Collected below are 9 crystals that contain phosphorus and their mean nearest-neighbour distance, effective electron mass, formation energy and band gap, each value the result of a PBEsol+D3(BJ) calculation in SIESTA 5.4.2.

| crystal | mean nearest-neighbour distance (Å) | electron mass (mₑ) | formation energy (eV/atom) | band gap (eV) |
|---|---|---|---|---|
| Ca3AsPO8 (R3m) | 1.777 | 0.494 | -2.6671 | 4.2 |
| Al5As2P3 (R3m) | 2.377 | 0.314 | -0.4499 | 1.2 |
| Ga5As2P3 (R3m) | 2.367 | 0.187 | -0.3209 | 1.2 |
| Al4SbAs2P (Amm2) | 2.435 | 0.252 | -0.2834 | 0.6 |
| AlIn2As2P (Imm2) | 2.505 | 0.060 | -0.2313 | 0.7 |
| AlIn5P6 (P3m1) | 2.488 | 0.094 | -0.1825 | 1.1 |
| Al7Sb4P3 (Imm2) | 2.501 | 0.278 | -0.1804 | 0.6 |
| In7As3P4 (Cm) | 2.553 | 0.030 | -0.1316 | 0.4 |
| PH13C16O2 (P-1) | 1.218 | 1.567 | -0.0736 | 1.0 |

By and large, the larger the band gap, the lower the formation energy. PH13C16O2 and Al4SbAs2P go against this tendency. PH13C16O2 has the larger band gap (1.0 eV against 0.6 eV), yet its formation energy is higher than that of Al4SbAs2P: -0.0736 eV/atom compared with -0.2834 eV/atom.